Computed values of surface energy, density of states near the Fermi level and work function for films with (11-20) faces

The following table contains calculated surface energy, density of states near the Fermi level and work function for 8 films with (11-20) faces. The calculations used PBEsol as implemented in VASP 6.6.1.

```
crystal         crystal structure    film  surface energy (J/m²)  DOS within 0.2 eV of the Fermi level (states/eV per atom)  work function (eV)
LaNi2Si(11-20)               R-3m   4.0 Å                  1.642                                                      0.957               3.776
TaNbC2(11-20)               P-6m2   6.1 Å                  2.754                                                      0.446               3.842
Si2GeC(11-20)                 R3m   8.8 Å                  1.171                                                      0.275               4.723
ZrHf(11-20)               WC type  11.1 Å                  1.937                                                      1.003               3.156
TiMoN2(11-20)               P-6m2   4.3 Å                  2.991                                                      0.694               3.908
CoAgSi4(11-20)               R-3m   7.6 Å                  1.182                                                      0.303               4.801
VReB4(11-20)                P-6m2   5.7 Å                  3.651                                                      0.559               4.493
InBSbN(11-20)                 R3m   5.4 Å                  0.661                                                      0.306               4.531
```

The table shows a tendency for the work function and the density of states near the Fermi level to vary in opposite directions. TiMoN2(11-20) and TaNbC2(11-20) are one exception. TiMoN2(11-20) has the larger work function of the two, 3.908 eV compared with 3.842 eV, while its density of states near the Fermi level, 0.694 states/eV per atom, is higher than that of TaNbC2(11-20), 0.446 states/eV per atom.